# Crystals that contain oxygen compared by formation energies

We calculated the formation energies for 18 crystals that contain oxygen, using PBEsol in VASP, and collected the results in the table that follows. The mean atomic mass is just the formula worked out, not something the calculations produce.

```
crystal       structure  formation energy (eV/atom)  mean atomic mass (u)
W3S7O2             Cmmm                      -0.315                  67.3
Li2CS2O              Cc                      -0.959                  17.7
Nb2CO              Imm2                      -1.214                  53.5
Li4H8BrCl3O4         Pm                      -1.417                  14.3
AlGa3Ag4O8         R-3m                      -1.507                  49.7
Mn2ZnO4        I4_1/amd                      -1.652                  34.2
ZrPb3O5          I4/mcm                      -1.720                  88.1
MgSnO2              R3m                      -1.750                  43.8
MgFeO2             C2/m                      -1.808                  28.0
ZrHfCO              R3m                      -1.912                  74.4
Sr2FeSnO6         Fm-3m                      -2.146                  44.6
RbSrCO3F          P-6m2                      -2.493                  36.0
NaScTa2O6         Fm-3m                      -2.574                  52.6
Mg3Be2O5           Imm2                      -2.647                  17.1
TiTa2NbO8          Immm                      -2.804                  52.6
Sr4CaO5            I4/m                      -2.860                  47.1
Sc2TaNbO8            C2                      -3.207                  41.0
ZrTi3O8            Immm                      -3.211                  30.2
```

W3S7O2 comes out with the highest formation energy in the table, -0.315 eV/atom, while ZrTi3O8 has the lowest, -3.211 eV/atom. Knowing the formation energy of a crystal here doesn't tell you much about its mean atomic mass, since the two aren't related in any obvious way. With formation energies of -1.720 eV/atom and -1.750 eV/atom, ZrPb3O5 and MgSnO2 are practically level, while their mean atomic masses, 88.1 u and 43.8 u, differ clearly. The 3 crystals that contain tantalum have a mean formation energy of -2.862 eV/atom, while the others average -1.841 eV/atom.